Below are 17 crystals of space group C2/m. For each one the table gives the band gap and mean nearest-neighbour distance, as calculated with AM05 in VASP.

```
crystal	band gap (eV)	mean nearest-neighbour distance (Å)
Al2NiS4	0.2	2.351
Ge3SnTe4	0.2	2.958
Sr2HfSnO6	4.1	2.151
Ge3SnSe4	0.0	2.764
SnPb3S4	0.0	2.909
Nb2O5	2.2	1.857
Cs2CuAgO2	1.3	2.255
CdPbS2	0.6	2.697
Ba2TaBiO6	2.4	2.164
SiGe2	0.5	2.391
V2NiS4	0.0	2.296
NbAs2	0.0	2.598
HfTi3O8	1.9	1.960
Ge3SnS4	0.0	2.627
HfWN2	0.0	2.193
WAs2	0.0	2.531
Cs2CuAuO2	1.4	2.254
```

Of all entries, Ge3SnTe4 has the largest mean nearest-neighbour distance at 2.958 Å, and Nb2O5 has the smallest mean nearest-neighbour distance at 1.857 Å. Crystals with a larger mean nearest-neighbour distance tend to have a smaller band gap, though there are exceptions. Exceptions exist. Take CdPbS2: its mean nearest-neighbour distance, 2.697 Å, is larger than that of HfWN2, 2.193 Å. Yet its band gap, 0.6 eV, is larger than that of HfWN2, 0.0 eV. The series Ge3SnS4 2.627 Å, Ge3SnSe4 2.764 Å, Ge3SnTe4 2.958 Å swaps a single element for the next one down the same group, and the mean nearest-neighbour distance goes up each time. The mean nearest-neighbour distance of Sr2HfSnO6 is 2.151 Å, almost the same as the 2.193 Å of HfWN2. Their band gap values are clearly apart, though, at 4.1 eV and 0.0 eV.